Computed ionisation energy, minimum direct gap and electron affinity for films that contain oxygen

We calculated the ionisation energy, minimum direct gap and electron affinity of 8 films that contain oxygen. The method was TASK. The calculations ran in VASP. Structure relaxation was done separately, with HSE06.

| crystal | crystal structure | film | ionisation energy (eV) | minimum direct gap (eV) | electron affinity (eV) |
|---|---|---|---|---|---|
| MgNiO3(0001) | R-3 | 9.0 Å | 7.680 | 1.752 | 6.00 |
| SnO2(101) | rutile | 8.0 Å | 7.323 | 1.934 | 5.39 |
| SrGeTeO6(11-20) | P312 | 10.2 Å | 7.072 | 3.197 | 3.88 |
| NbAlO4(010) | P2_12_12 | 9.9 Å | 6.721 | 3.424 | 3.30 |
| ZnMoO4(001) | P2/c | 9.7 Å | 8.121 | 4.089 | 4.16 |
| MgGeO3(10-11) | R-3 | 12.3 Å | 6.061 | 4.474 | 1.60 |
| ZrGeO4(101) | I4_1/a | 13.3 Å | 6.198 | 4.834 | 1.41 |
| GaSiO3(11-20) | P-31m | 9.4 Å | 7.700 | 4.972 | 2.73 |

As a rule, a larger electron affinity goes with a smaller minimum direct gap in this table. The tendency does not hold for ZnMoO4(001) and SrGeTeO6(11-20). The electron affinity of ZnMoO4(001) is 4.16 eV, that of SrGeTeO6(11-20) is 3.88 eV. The minimum direct gap of ZnMoO4(001) is 4.089 eV, that of SrGeTeO6(11-20) is 3.197 eV, so it is larger for ZnMoO4(001). The largest minimum direct gap in the table belongs to GaSiO3(11-20), at 4.972 eV. The smallest belongs to MgNiO3(0001), at 1.752 eV.